The following table summarises the electron affinity and band gap obtained so far for 11 films that contain aluminium. Every value comes from a calculation with LDA, run in CP2K. Structural relaxation had already been carried out with PBEsol before these values were calculated.

| crystal | crystal structure | film | electron affinity (eV) | band gap (eV) |
|---|---|---|---|---|
| Al2Ga2SiO8(001) | C2/m | 14.9 Å | 5.3 | 1.7 |
| AlInCu2O4(10-10) | P-3m1 | 8.0 Å | 4.9 | 0.4 |
| Al2GaIn3As3P3(010) | Cm | 6.1 Å | 4.9 | 0.4 |
| Al4Sb3As(010) | Cm | 10.7 Å | 4.6 | 0.5 |
| Al3InBi3As(010) | Cm | 8.9 Å | 4.1 | 0.7 |
| Al3InN4(010) | Cm | 6.4 Å | 4.1 | 1.8 |
| AlGa3As2P2(11-20) | R3m | 3.9 Å | 3.9 | 1.7 |
| Al2O3(110) | C2/m | 5.7 Å | 3.7 | 3.9 |
| Al4C3(11-20) | R-3m | 6.7 Å | 3.5 | 1.4 |
| Al2PN(11-20) | P3m1 | 3.5 Å | 3.3 | 2.6 |
| AlN(10-10) | wurtzite | 5.4 Å | 3.3 | 2.7 |

The table suggests that a larger band gap goes, more often than not, with a smaller electron affinity. This tendency does not hold everywhere. Al2Ga2SiO8(001) has a larger band gap than Al4Sb3As(010) (1.7 eV against 0.5 eV), yet its electron affinity of 5.3 eV is larger than the 4.6 eV of Al4Sb3As(010). If we group together the 4 crystals that contain indium, their mean band gap comes to 0.8 eV, while the other crystals average 2.1 eV.